**Computed band gaps for crystals that contain germanium**

Using VASP 6.6.1 and HSE06, we obtained the band gaps of 10 crystals that contain germanium, listed in the table that follows. Structural relaxation was carried out separately, with rVV10, ahead of these calculations. The mean atomic mass is not produced by the calculations but is fixed by the formula.

\begin{tabular}{lrr}
\hline
crystal & mean atomic mass (u) & band gap (eV) \\
\hline
GeSiC2 (P-6m2) & 31.18 & 2.309 \\
ScGe2SbSe5 (P3m1) & 78.54 & 0.995 \\
GeS (Pnma) & 52.34 & 1.961 \\
Si3Ge2SnC6 (P-62m) & 35.02 & 1.927 \\
Si3GeSn2C6 (P-62m) & 38.86 & 1.564 \\
YGaGe2Se5 (P3m1) & 77.64 & 0.489 \\
Ga2GeBi2Te7 (P-3m1) & 126.94 & 0.000 \\
Ge2Sb2Te5 (P-3m1) & 114.09 & 0.594 \\
GeSnS2 (Pmn2\_1) & 63.86 & 1.403 \\
GeSnSeS (Pm) & 75.59 & 1.100 \\
\hline
\end{tabular}

At the top end of the band gap values sits GeSiC2 with 2.309 eV. At the bottom end is Ga2GeBi2Te7 with 0.000 eV. On the whole, the band gap falls as the mean atomic mass rises. One departure concerns ScGe2SbSe5 and YGaGe2Se5. With 78.54 u, ScGe2SbSe5 has a higher mean atomic mass than YGaGe2Se5 with 77.64 u, but its band gap is larger: 0.995 eV compared with 0.489 eV. Of the crystals listed, 3 contain carbon. Their band gap averages 1.933 eV, against 0.935 eV for the remaining ones.